### Calculated minimum direct gap, volume per atom and density of crystals that contain barium

Below are 14 crystals that contain barium, each with its minimum direct gap, volume per atom and density as calculated with PBEsol+U in VASP.

\begin{tabular}{lrrrr}
\hline
crystal & structure & minimum direct gap (eV) & volume per atom (Å³) & density (g/cm³) \\
\hline
BaHfAl2O6 & R32 & 3.229 & 10.7 & 7.2 \\
BaZrAl2O6 & R32 & 3.104 & 10.7 & 5.9 \\
Ba2TiSnO6 & Fm-3m & 2.904 & 13.5 & 6.6 \\
Ba2HfTiO6 & Fm-3m & 2.698 & 13.6 & 7.3 \\
Ba2ZrTiO6 & Fm-3m & 2.608 & 13.8 & 6.1 \\
Ba2HfTiO6 & Amm2 & 2.591 & 13.7 & 7.2 \\
BaSrTi2O6 & P4/mmm & 2.516 & 12.6 & 5.5 \\
BaSrTi2O6 & Fm-3m & 2.084 & 12.5 & 5.5 \\
BaTiAl2O6 & R32 & 1.630 & 10.7 & 5.2 \\
Ba2TiPbO6 & Fm-3m & 1.512 & 14.3 & 7.3 \\
BaSnO3 & cubic perovskite & 1.227 & 14.1 & 7.1 \\
BaSrMg4Sb4 & P2/m & 0.789 & 30.8 & 4.4 \\
Ba3ZnP2O & P4/mmm & 0.450 & 30.0 & 4.4 \\
Ba3CdP2O & P4/mmm & 0.411 & 31.3 & 4.6 \\
\hline
\end{tabular}

A larger minimum direct gap tends to go with a smaller volume per atom in this table. Ba2HfTiO6 (Fm-3m) departs from this tendency: its minimum direct gap is larger than that of BaTiAl2O6 (2.698 eV against 1.630 eV), yet its volume per atom is larger (13.6 Å³ against 10.7 Å³). Likewise, Ba2ZrTiO6 reaches a larger minimum direct gap than BaSrTi2O6 (Fm-3m), 2.608 eV compared with 2.084 eV, while its volume per atom is larger, with 13.8 Å³ for Ba2ZrTiO6 and 12.5 Å³ for BaSrTi2O6 (Fm-3m).